## Computed volume per atom and density of crystals that contain sulfur

Below are calculated volume per atom and density for 13 crystals that contain sulfur. The calculations used MACE-MPA-0 and ran in MACE 0.3.16. The mean atomic mass is simply worked out from the chemical formula, not from the calculations.

| crystal | structure | mean atomic mass (u) | volume per atom (Å³) | density (g/cm³) |
|---|---|---|---|---|
| HfMoS5 | I4mm | 62.1 | 35.9 | 2.9 |
| K2HfSb2S6 | P-3 | 63.0 | 28.0 | 3.7 |
| SrMnS3 | P6_3mc | 47.7 | 20.8 | 3.8 |
| GeS | R3m | 52.3 | 21.0 | 4.1 |
| Sr2SO | R-3m | 55.8 | 22.2 | 4.2 |
| Ge3SnS4 | Pmmm | 58.1 | 21.5 | 4.5 |
| ScAgS2 | R-3m | 54.2 | 19.7 | 4.6 |
| Zr2HfTiS8 | P-4m2 | 55.4 | 20.1 | 4.6 |
| Cu4SO | P-43m | 50.4 | 16.5 | 5.1 |
| Ba4SO3 | Pm-3m | 78.7 | 25.3 | 5.2 |
| LaSO | Cmce | 62.3 | 19.6 | 5.3 |
| K2Pt4Se3S3 | Cm | 99.3 | 25.1 | 6.6 |
| HgPbSeS | P4/mmm | 129.7 | 26.1 | 8.2 |

- Sort the crystals by mean atomic mass, and the volume per atom mostly climbs along with it.
- LaSO and GeS go against the trend. The mean atomic mass is 62.3 u for LaSO and 52.3 u for GeS. But the volume per atom is 19.6 Å³ for LaSO and 21.0 Å³ for GeS, so it is smaller for LaSO.
- On average, the volume per atom is 28.0 Å³ for the 3 crystals that contain hafnium, and 21.8 Å³ for the others.